The table gives calculated values of the minimum direct gaps for 9 crystals of space group P3m1 that contain sulfur. The calculations were done in VASP 6.6.1 with HSEsol. A separate method, r2SCAN, was used to relax the crystal structures before these calculations were made. Unlike the other columns, the mean atomic mass was not calculated in the runs but simply worked out from the formula.

```
crystal,minimum direct gap (eV),mean atomic mass (u)
Zn2BeSeS2,3.017,47.1
Mg6Te2Se3S,2.356,55.8
Zn3CdSe2S2,2.264,66.3
Zn2CdSeS2,2.150,64.4
Zn3Cd3Se2S4,2.091,68.3
Mg4Hg2SeS5,1.152,61.5
Hg2Pb4SeS5,1.022,122.4
Zn4Hg2SeS5,0.779,75.2
Zn5HgTe5S,0.588,99.8
```

On the whole, the minimum direct gap tends to be smaller where the mean atomic mass is higher. Zn3CdSe2S2 departs from this tendency: its mean atomic mass is higher than that of Mg4Hg2SeS5 (66.3 u against 61.5 u), yet its minimum direct gap is larger (2.264 eV against 1.152 eV). The largest minimum direct gap is found for Zn2BeSeS2 and the smallest for Zn5HgTe5S, with values of 3.017 eV and 0.588 eV.